This table summarizes calculated values of surface energy and mean nearest-neighbour distance for 18 films that contain gold. Each value comes from PET-OMat-S, as implemented in UPET 0.3.1.

```
crystal          crystal structure    film  surface energy (J/m²)  mean nearest-neighbour distance (Å)
Al3CoAu(11-20)                P3m1   8.2 Å                   1.31                                 2.45
Cu3Au(11-20)                  R-3m   5.4 Å                   1.24                                 2.48
Ni2AgAu(010)                  C2/m   4.2 Å                   1.28                                 2.52
Cu5Au2(100)                   C2/m   4.4 Å                   1.25                                 2.55
CoAu(110)                   P4/mmm   7.8 Å                   1.31                                 2.58
GaAu(010)                     Pnma   5.6 Å                   0.68                                 2.61
GaAuTe2(11-20)                 R3m   9.1 Å                   0.06                                 2.65
AuTeI(001)                  P2_1/c   7.1 Å                   0.04                                 2.65
CuAuSb(010)                   Pmm2   6.3 Å                   0.63                                 2.68
CuAuSnBi(11-20)               P3m1   8.9 Å                   0.53                                 2.68
CuAuSn(001)                 I4/mmm  19.2 Å                   0.64                                 2.74
TiAu4(101)                    I4/m  13.5 Å                   1.35                                 2.78
TiAu2(001)                  I4/mmm   4.2 Å                   1.34                                 2.84
MgAu(110)                CsCl type  18.4 Å                   0.80                                 2.84
AgAu3(010)                    C2/m   7.2 Å                   0.89                                 2.84
AgAu4(10-11)                  R-3m  10.1 Å                   0.80                                 2.86
In2Au(110)            antifluorite   6.9 Å                   0.50                                 2.87
Ca2Au2Pb(100)               P4/mbm  11.9 Å                   0.69                                 3.02
```

Within this table, the surface energy and the mean nearest-neighbour distance show no clear relation to each other. Among these crystals, Ca2Au2Pb(100) has the largest mean nearest-neighbour distance, at 3.02 Å, while Al3CoAu(11-20) has the smallest, at 2.45 Å.